**Mean nearest-neighbour distance and formation energy for a set of crystals that contain tin**

We calculated the mean nearest-neighbour distance and formation energy for 12 crystals that contain tin and collected the results in the table below. The method was MACE-MPA-0, and the program was MACE. The mean atomic mass depended only on the formula, so it was not part of the calculated results.

| crystal | structure | mean atomic mass (u) | mean nearest-neighbour distance (Å) | formation energy (eV/atom) |
|---|---|---|---|---|
| Ni3Au2Sn2 | C2/m | 115 | 2.5914 | −0.0242 |
| VSi4SnC4 | Imm2 | 33 | 1.9921 | 0.1237 |
| Mg14ZrSn | Amm2 | 34 | 3.0831 | −0.0321 |
| Ag3Pd3Sn2 | P-6m2 | 110 | 2.8938 | −0.2454 |
| RbLaSn2O6 | I-42m | 56 | 2.2039 | −2.1939 |
| HgSnH2O4 | Pmc2_1 | 48 | 1.4564 | −1.1957 |
| SnPb4S5 | R-3m | 111 | 2.9824 | −0.5139 |
| SnSb | WC type | 120 | 3.3680 | 0.1455 |
| CuPd2Sn | Heusler | 99 | 2.7384 | −0.3976 |
| Sn3N4 | P31c | 59 | 2.0456 | 0.2442 |
| Zr2TiSnO8 | Pmma | 40 | 2.0550 | −2.9573 |
| CuAuSn | I4/mmm | 126 | 2.7238 | −0.0900 |

The highest formation energy in the table belonged to Sn3N4, with 0.2442 eV/atom, and the lowest to Zr2TiSnO8, with −2.9573 eV/atom. Sorting the crystals by mean atomic mass did not put the formation energy in any clear order.